## Films with (110) faces and their calculated maximum atomic spin moment, density of states near the Fermi level and surface energy

Listed in this table are 11 films with (110) faces, together with their maximum atomic spin moment, density of states near the Fermi level and surface energy. All values were calculated with PBE using GPAW 26.7.0.

```
crystal        crystal structure   film  max. spin moment of an atom (μB)  DOS within 0.2 eV of the Fermi level (states/eV per atom)  surface energy (J/m²)
VAu4(110)                   I4/m  4.6 Å                             1.997                                                      0.798                   0.93
AlCoCu(110)         half-Heusler  7.8 Å                             1.321                                                      0.843                   0.95
MnCoSb(110)         half-Heusler  6.2 Å                             3.558                                                      0.926                   1.43
NiMoSi(110)         half-Heusler  5.9 Å                             0.755                                                      0.804                   1.73
ZnFeCo2(110)              P4/mmm  4.0 Å                             2.797                                                      0.909                   1.82
FeRh(110)              CsCl type  8.5 Å                             3.176                                                      0.839                   1.87
MnGaCo2(110)             Heusler  8.1 Å                             3.155                                                      0.938                   2.13
Fe3Si(110)                 Fm-3m  4.0 Å                             2.666                                                      1.082                   2.16
FeNiPtMo(110)               P4mm  3.8 Å                             2.968                                                      0.959                   2.20
TiFe2Mo(110)              P4/mmm  6.3 Å                             1.247                                                      0.908                   2.38
Co2RhRu(110)              P4/mmm  5.6 Å                             1.584                                                      2.115                   2.59
```

The density of states near the Fermi level ranges from 0.798 states/eV per atom for VAu4(110) to 2.115 states/eV per atom for Co2RhRu(110). The surface energy generally increases with the density of states near the Fermi level. Where the density of states near the Fermi level is higher, the surface energy is for the most part higher too. Compare MnCoSb(110) and FeRh(110): the density of states near the Fermi level is higher for MnCoSb(110) (0.926 states/eV per atom against 0.839 states/eV per atom), whereas the surface energy of MnCoSb(110) is lower (1.43 J/m² against 1.87 J/m²). This does not follow the tendency. Another departure concerns MnGaCo2(110) and TiFe2Mo(110). Although MnGaCo2(110) possesses the higher density of states near the Fermi level of the two, 0.938 states/eV per atom as opposed to 0.908 states/eV per atom, its surface energy of 2.13 J/m² is lower than that of TiFe2Mo(110), which is 2.38 J/m². AlCoCu(110) and FeRh(110) have nearly the same density of states near the Fermi level (0.843 states/eV per atom and 0.839 states/eV per atom) but clearly different values of surface energy (0.95 J/m² and 1.87 J/m²).